The following table contains the calculated Young's modulus and volume per atom for 16 crystals of space group Cm that contain arsenic. All values were obtained with PET-OMAD-S in UPET 0.3.1.

```
crystal        Young's modulus (GPa)  volume per atom (Å³)
TaNbAs2                       156.59                  17.5
In3B3As2P4                    109.33                  18.7
Ga6AsP5                       110.47                  20.5
Ba3Pd6SbAs2P3                  72.98                  21.2
Ba3Pd6Sb2AsP3                  68.39                  21.8
AlGa3InAs3P2                   90.93                  22.7
Al3Ga2SbAs2P2                  93.07                  22.8
Ga3In3As2P4                    84.84                  23.6
AlGa3InAs5                     83.63                  23.8
Al3GaSbAs3                     86.48                  24.2
AlGaInAs3                      78.12                  24.5
Mg6Sb3As                       42.58                  24.5
Al6Sb3AsP2                     83.08                  24.9
Ga7Sb4As3                      77.77                  25.9
Ga2In3As5                      72.27                  25.9
Ga3In3Sb5As                    58.66                  30.4
```

- A tendency was seen for the volume per atom to be smaller in crystals with a higher Young's modulus.
- The trend was broken by Al3GaSbAs3 and Ba3Pd6SbAs2P3: although the Young's modulus was higher for Al3GaSbAs3 (86.48 GPa) than for Ba3Pd6SbAs2P3 (72.98 GPa), the volume per atom of Al3GaSbAs3 was larger, at 24.2 Å³ against 21.2 Å³.
- Al6Sb3AsP2 and Ba3Pd6Sb2AsP3 also ran counter to the tendency, in that Al6Sb3AsP2 had a higher Young's modulus than Ba3Pd6Sb2AsP3 (83.08 GPa and 68.39 GPa, respectively) but a volume per atom that was larger (24.9 Å³ compared with 21.8 Å³).
- The volume per atom ranged from 17.5 Å³ for TaNbAs2 to 30.4 Å³ for Ga3In3Sb5As.
- Grouping the crystals showed that the 10 that contain gallium had an average volume per atom of 24.4 Å³, while the remaining ones had an average of 21.4 Å³.